Calculated work function and density of states near the Fermi level of single layers that contain selenium

The table lists the work function and density of states near the Fermi level of 10 single layers that contain selenium, calculated with r2SCAN+rVV10 in VASP. Structural relaxation had been carried out beforehand with PBE+D3(BJ).

```json
[
  {"crystal": "NbMoSe4", "work function (eV)": 5.67, "DOS within 0.2 eV of the Fermi level (states/eV per atom)": 0.602},
  {"crystal": "NbWSe2S2", "work function (eV)": 5.81, "DOS within 0.2 eV of the Fermi level (states/eV per atom)": 0.591},
  {"crystal": "TiSn2Se6", "work function (eV)": 5.81, "DOS within 0.2 eV of the Fermi level (states/eV per atom)": 0.163},
  {"crystal": "TaSe2", "work function (eV)": 5.53, "DOS within 0.2 eV of the Fermi level (states/eV per atom)": 0.768},
  {"crystal": "Zr3TaSe8", "work function (eV)": 5.13, "DOS within 0.2 eV of the Fermi level (states/eV per atom)": 0.297},
  {"crystal": "CuSe", "work function (eV)": 5.10, "DOS within 0.2 eV of the Fermi level (states/eV per atom)": 0.370},
  {"crystal": "TaSn3Se8", "work function (eV)": 5.37, "DOS within 0.2 eV of the Fermi level (states/eV per atom)": 0.144},
  {"crystal": "TaWSe4", "work function (eV)": 5.47, "DOS within 0.2 eV of the Fermi level (states/eV per atom)": 0.510},
  {"crystal": "Zr2Sn2Se7S", "work function (eV)": 6.09, "DOS within 0.2 eV of the Fermi level (states/eV per atom)": 0.128},
  {"crystal": "ReMoSe4", "work function (eV)": 4.50, "DOS within 0.2 eV of the Fermi level (states/eV per atom)": 0.407}
]
```

A clear trend of the work function with the density of states near the Fermi level is not found for these crystals. Separating the 3 crystals that contain tin from the others gives mean densities of states near the Fermi level of 0.145 states/eV per atom and 0.506 states/eV per atom, respectively. The density of states near the Fermi level ranges from 0.128 states/eV per atom for Zr2Sn2Se7S to 0.768 states/eV per atom for TaSe2.